The table below lists the mean nearest-neighbour distance and density of 7 crystals of space group Cmcm, as calculated with HISS in the unnamed plane-wave code. Of the quantities listed, only the mean atomic mass is independent of the calculations, since it is fixed by the formula.

```
crystal   mean atomic mass (u)  mean nearest-neighbour distance (Å)  density (g/cm³)
TiAl2                       34                               2.7309             3.56
Al2Ru                       52                               2.5397             6.36
Zr2HfAlN                    80                               2.3740             7.83
Hf3AlN                     115                               2.3586            11.55
HfTi2AlN                    63                               2.2410             7.22
SrCuO2                      46                               2.0779             5.54
MgSiO3                      20                               1.8311             4.18
```

Of the crystals listed, TiAl2 has the largest mean nearest-neighbour distance, at 2.7309 Å, and MgSiO3 the smallest mean nearest-neighbour distance, at 1.8311 Å. Within this set of crystals, the mean atomic mass does not appear to depend on the mean nearest-neighbour distance in any systematic way.